### Results for crystals of three elements: elastic constant C12, elastic constant C13, maximum zone-centre phonon frequency without LO shift and density

We calculate elastic constant C12, elastic constant C13, maximum zone-centre phonon frequency without LO shift and density for 9 crystals of three elements with PET-MAD-S 1.6, running UPET 0.3.1, and list the results below.

\begin{tabular}{lrrrr}
\hline
crystal & C12 (GPa) & C13 (GPa) & max. phonon at Γ, no LO shift (cm⁻¹) & density (g/cm³) \\
\hline
ZrHfN2 (R3m) & 144.5 & 134 & 525.2 & 8.232 \\
NbMoN2 (P4/mmm) & 363.8 & 126 & 367.4 & 8.579 \\
Ta2NbN3 (P-62c) & 207.8 & 117 & 686.7 & 11.965 \\
Ca2PbF6 (P-3m1) & 57.4 & 59 & 385.7 & 5.000 \\
Cd2NF (P-3m1) & 70.1 & 52 & 451.6 & 7.378 \\
Sr3Te2O9 (R-3c) & 68.3 & 34 & 759.6 & 5.723 \\
K2Na3F5 (I4/mmm) & 34.9 & 16 & 367.6 & 2.641 \\
BaSrH4 (P4/mmm) & 5.9 & 16 & 1019.0 & 3.406 \\
GaAuSe2 (P3m1) & 15.5 & -2 & 240.4 & 6.910 \\
\hline
\end{tabular}

Among these crystals, ZrHfN2 shows the highest elastic constant C13 (134 GPa), while GaAuSe2 shows the lowest (-2 GPa). We see a general tendency for a higher elastic constant C13 to go with a higher elastic constant C12.

Compare ZrHfN2 with NbMoN2: the elastic constant C13 of ZrHfN2 is higher (134 GPa against 126 GPa), and still its elastic constant C12 is lower, at 144.5 GPa against 363.8 GPa. We split the table: 4 crystals contain nitrogen and average 107 GPa for the elastic constant C13, the remaining ones 25 GPa.